## Table of density and formation energy for crystals that contain indium

Calculated density and formation energy for 13 crystals that contain indium. Method r2SCAN, program unnamed.

```json
[
  {"crystal": "Ta3In5 (Im-3m)", "density (g/cm³)": 11.56, "formation energy (eV/atom)": 0.447},
  {"crystal": "InAg (P3m1)", "density (g/cm³)": 8.77, "formation energy (eV/atom)": 0.049},
  {"crystal": "InNi2Ag (P4/mmm)", "density (g/cm³)": 9.87, "formation energy (eV/atom)": 0.037},
  {"crystal": "In4Ni (I4/mmm)", "density (g/cm³)": 7.98, "formation energy (eV/atom)": -0.003},
  {"crystal": "Ga3In2N5 (R-3m)", "density (g/cm³)": 7.93, "formation energy (eV/atom)": -0.014},
  {"crystal": "GaInSb2 (Pmn2_1)", "density (g/cm³)": 5.57, "formation energy (eV/atom)": -0.224},
  {"crystal": "AlInBiAs (R3m)", "density (g/cm³)": 5.84, "formation energy (eV/atom)": -0.226},
  {"crystal": "GaIn3Sb2AsP (Pm)", "density (g/cm³)": 5.40, "formation energy (eV/atom)": -0.283},
  {"crystal": "In6As5N (P31m)", "density (g/cm³)": 5.78, "formation energy (eV/atom)": -0.284},
  {"crystal": "YIn4N5 (I4/mmm)", "density (g/cm³)": 7.85, "formation energy (eV/atom)": -0.327},
  {"crystal": "AlGa3In2As6 (P31m)", "density (g/cm³)": 5.15, "formation energy (eV/atom)": -0.438},
  {"crystal": "Al6GaInAs8 (Imm2)", "density (g/cm³)": 4.18, "formation energy (eV/atom)": -0.570},
  {"crystal": "Ti2InN (R3m)", "density (g/cm³)": 6.51, "formation energy (eV/atom)": -1.193}
]
```

In most rows a higher formation energy goes with a higher density. GaInSb2 vs YIn4N5: the formation energy of GaInSb2 is higher (-0.224 eV/atom vs -0.327 eV/atom), its density lower (5.57 g/cm³ vs 7.85 g/cm³). Contrary to the trend. Of all entries, Ta3In5 has the highest formation energy and Ti2InN the lowest (0.447 eV/atom and -1.193 eV/atom).